### Values of defect formation energy, maximum shift of a host atom and outward shift of the neighbours for point defects in crystals that contain niobium

The defect formation energy, maximum shift of a host atom and outward shift of the neighbours shown here for 13 point defects in crystals that contain niobium come from PET-MAD-S 1.6 calculations run in UPET.

```json
[
  {"crystal": "HfNbN2", "crystal structure": "Pmma", "defect": "Nb-on-Hf antisite, cell of 32 atoms", "defect formation energy (eV)": 1.053, "max. shift of a host atom (Å)": 0.020, "mean outward shift of neighbours (Å)": -0.016},
  {"crystal": "TiNb2AlC2", "crystal structure": "P3m1", "defect": "Nb vacancy (site 1 of 4), cell of 47 atoms", "defect formation energy (eV)": 3.813, "max. shift of a host atom (Å)": 0.073, "mean outward shift of neighbours (Å)": -0.018},
  {"crystal": "NbZn3", "crystal structure": "Cu3Au type", "defect": "Nb vacancy, cell of 31 atoms", "defect formation energy (eV)": 1.298, "max. shift of a host atom (Å)": 0.070, "mean outward shift of neighbours (Å)": -0.070},
  {"crystal": "HfTi2NbSi8", "crystal structure": "Pm", "defect": "Si vacancy (site 7 of 8), cell of 23 atoms", "defect formation energy (eV)": 1.428, "max. shift of a host atom (Å)": 0.102, "mean outward shift of neighbours (Å)": 0.004},
  {"crystal": "Nb2Mo2Si5Ge3", "crystal structure": "Amm2", "defect": "Si vacancy (next to 1 Ge, 3 Mo, 2 Nb and 4 Si), cell of 35 atoms", "defect formation energy (eV)": 2.426, "max. shift of a host atom (Å)": 0.111, "mean outward shift of neighbours (Å)": 0.002},
  {"crystal": "TiNbAl6", "crystal structure": "C2/m", "defect": "Al vacancy (next to 8 Al, 2 Nb and 2 Ti), cell of 23 atoms", "defect formation energy (eV)": 2.243, "max. shift of a host atom (Å)": 0.060, "mean outward shift of neighbours (Å)": -0.015},
  {"crystal": "Ti7NbN8", "crystal structure": "C2/m", "defect": "N vacancy (site 3 of 4), cell of 31 atoms", "defect formation energy (eV)": 2.288, "max. shift of a host atom (Å)": 0.044, "mean outward shift of neighbours (Å)": 0.029},
  {"crystal": "Ta3NbC4", "crystal structure": "P-6m2", "defect": "Ta-on-Nb antisite, cell of 32 atoms", "defect formation energy (eV)": -0.083, "max. shift of a host atom (Å)": 0.011, "mean outward shift of neighbours (Å)": -0.011},
  {"crystal": "TiNbCN", "crystal structure": "R3m", "defect": "C-on-N antisite, cell of 28 atoms", "defect formation energy (eV)": 1.494, "max. shift of a host atom (Å)": 0.043, "mean outward shift of neighbours (Å)": -0.032},
  {"crystal": "TiNb2Mo2N5", "crystal structure": "P3m1", "defect": "Nb vacancy (site 1 of 2), cell of 39 atoms", "defect formation energy (eV)": 2.457, "max. shift of a host atom (Å)": 0.266, "mean outward shift of neighbours (Å)": 0.073},
  {"crystal": "TiNbAlC", "crystal structure": "P-3m1", "defect": "C vacancy (next to 6 Ti), cell of 31 atoms", "defect formation energy (eV)": 3.542, "max. shift of a host atom (Å)": 0.060, "mean outward shift of neighbours (Å)": 0.060},
  {"crystal": "Hf2NbC3", "crystal structure": "I4/mmm", "defect": "Nb-on-Hf antisite, cell of 30 atoms", "defect formation energy (eV)": 0.829, "max. shift of a host atom (Å)": 0.031, "mean outward shift of neighbours (Å)": -0.026},
  {"crystal": "Hf5NbC6", "crystal structure": "P-3m1", "defect": "Hf vacancy (site 3 of 3), cell of 47 atoms", "defect formation energy (eV)": 8.196, "max. shift of a host atom (Å)": 0.101, "mean outward shift of neighbours (Å)": 0.059}
]
```

There is a general tendency here: the maximum shift of a host atom is mostly larger where the defect formation energy is higher. The C vacancy in TiNbAlC doesn't follow this tendency: its defect formation energy is higher than that of the Si vacancy in HfTi2NbSi8 (3.542 eV against 1.428 eV), yet its maximum shift of a host atom is smaller (0.060 Å against 0.102 Å). Compare the Si vacancy in Nb2Mo2Si5Ge3 and the Nb vacancy in TiNb2Mo2N5: almost the same defect formation energy, at 2.426 eV and 2.457 eV, but a maximum shift of a host atom of 0.111 Å against 0.266 Å. The highest defect formation energy in the table belongs to the Hf vacancy in Hf5NbC6, at 8.196 eV, and the lowest defect formation energy belongs to the Ta-on-Nb antisite in Ta3NbC4, at -0.083 eV.